The table lists maximum gap near the Fermi level and maximum atomic spin moment for 6 point defects in crystals that contain arsenic. All values were calculated with r2SCAN+rVV10 in VASP. Structure relaxation used a different method: r2SCAN.

| crystal | crystal structure | defect | max. gap near the Fermi level (eV) | max. spin moment of an atom (μB) |
|---|---|---|---|---|
| Al5Ga3As8 | Cm | As vacancy (site 6 of 6), cell of 31 atoms | 0.43 | 0.076 |
| B2AsP | P-4m2 | As vacancy, cell of 31 atoms | 0.44 | 0.108 |
| Al2CuAsSe2 | I-4m2 | Bi-doped, cell of 30 atoms | 0.52 | 0.224 |
| Al8SbAs7 | C2 | 3.57% Sn | 0.96 | 0.279 |
| Mg4AsBr3Cl2 | P-62m | Mg vacancy (next to 2 As and 3 Br), cell of 29 atoms | 1.46 | 0.363 |
| ScAsO4 | I4_1/amd | 25% Si | 4.26 | 0.196 |

For maximum gap near the Fermi level, ScAsO4 with 25% Si leads with 4.26 eV. The As vacancy in Al5Ga3As8 comes last with 0.43 eV. The maximum atomic spin moment and the maximum gap near the Fermi level tend to rise together. Crystals with a larger maximum atomic spin moment mostly have a larger maximum gap near the Fermi level.

Not every pair fits. For Al8SbAs7 with 3.57% Sn, the maximum atomic spin moment is 0.279 μB, larger than the 0.196 μB of ScAsO4 with 25% Si. Its maximum gap near the Fermi level of 0.96 eV is smaller than the 4.26 eV of ScAsO4 with 25% Si. Mean maximum gap near the Fermi level: 0.64 eV for the 3 crystals that contain aluminium, 2.05 eV for all others.